The table lists maximum shift of a host atom, defect formation energy and outward shift of the neighbours for 8 point defects in crystals that contain lead. All values were calculated with rVV10 in the unnamed code.

| crystal | crystal structure | defect | max. shift of a host atom (Å) | defect formation energy (eV) | mean outward shift of neighbours (Å) |
|---|---|---|---|---|---|
| PbSb4Te7 | P-3m1 | Sb-on-Te antisite (site 1 of 4), cell of 36 atoms | 0.12 | 0.558 | −0.11 |
| PbO | Pbcm | O vacancy, cell of 31 atoms | 0.27 | 0.932 | −0.06 |
| Pb2Bi2Te5 | P-3m1 | Te-on-Bi antisite, cell of 36 atoms | 0.27 | 1.026 | 0.10 |
| CdPbPF | P4/nmm | Pb-on-P antisite, cell of 32 atoms | 0.15 | 1.033 | 0.04 |
| CdPbSeS | R3m | Se-on-Pb antisite, cell of 28 atoms | 0.35 | 1.633 | 0.16 |
| PbBi2Te4 | R-3m | Pb vacancy, cell of 27 atoms | 0.29 | 1.985 | −0.06 |
| Ge2SnPbSe4 | Pm | Pb vacancy, cell of 31 atoms | 1.10 | 2.217 | −0.09 |
| SnPbO2 | Pmm2 | Pb vacancy (site 1 of 2), cell of 23 atoms | 0.34 | 2.865 | 0.25 |

- Crystals with a higher defect formation energy mostly have a larger maximum shift of a host atom as well.
- The tendency does not hold for every pair. For the Pb-on-P antisite in CdPbPF, the defect formation energy is higher than for the O vacancy in PbO (1.033 eV and 0.932 eV), but the maximum shift of a host atom is smaller (0.15 Å and 0.27 Å).
- The defect formation energy is highest for the Pb vacancy in SnPbO2 (2.865 eV) and lowest for the Sb-on-Te antisite in PbSb4Te7 (0.558 eV).

The defects are neutral. Their energies refer to atoms exchanged with the pure elements.